## Calculated values of maximum atomic spin moment and maximum gap near the Fermi level for point defects in crystals that contain oxygen

Listed below are the maximum atomic spin moment and maximum gap near the Fermi level of 12 point defects in crystals that contain oxygen, as calculated with optB88-vdW in SIESTA 5.4.2. The geometries used here had been obtained beforehand by relaxation with PBE.

| crystal | crystal structure | defect | max. spin moment of an atom (μB) | max. gap near the Fermi level (eV) |
|---|---|---|---|---|
| MgZnW2O8 | P2 | V-doped, cell of 48 atoms | 0.18 | 2.7 |
| GeO2 | P4_2/mnm | P-doped, cell of 24 atoms | 0.65 | 0.5 |
| KIO4 | I4_1/a | Se-doped, cell of 24 atoms | 0.23 | 1.9 |
| LuYTa2O8 | P2 | Li interstitial, cell of 25 atoms | 0.34 | 4.1 |
| ZnWO4 | P2/c | Nb-doped, cell of 24 atoms | 0.10 | 2.8 |
| ZrHfO4 | P-4m2 | F-doped, cell of 24 atoms | 0.26 | 4.1 |
| LaYGeO5 | Pc | As-doped, cell of 32 atoms | 0.63 | 1.7 |
| CaMnO3 | Pnma | 8.33% N | 2.69 | 0.3 |
| MgZn3O4 | R3m | Zn vacancy (site 3 of 3), cell of 31 atoms | 0.43 | 1.3 |
| ScAlGa2O6 | R3 | Zn-doped, cell of 40 atoms | 0.12 | 3.4 |
| CaSnB2O6 | R-3 | Sb-doped, cell of 40 atoms | 0.25 | 2.0 |
| MgZnGeO4 | C2/m | 6.25% N | 0.50 | 1.7 |

- The maximum atomic spin moment is largest for CaMnO3 with 8.33% N (2.69 μB) and smallest for Nb-doped ZnWO4 (0.10 μB).
- An inverse relation between maximum gap near the Fermi level and maximum atomic spin moment is seen: the crystals with a larger maximum gap near the Fermi level mostly show a smaller maximum atomic spin moment.
- An exception to this tendency is provided by the Li interstitial in LuYTa2O8 and V-doped MgZnW2O8: the Li interstitial in LuYTa2O8 has the larger maximum gap near the Fermi level of the two (4.1 eV against 2.7 eV), yet its maximum atomic spin moment (0.34 μB) is larger than that of V-doped MgZnW2O8 (0.18 μB).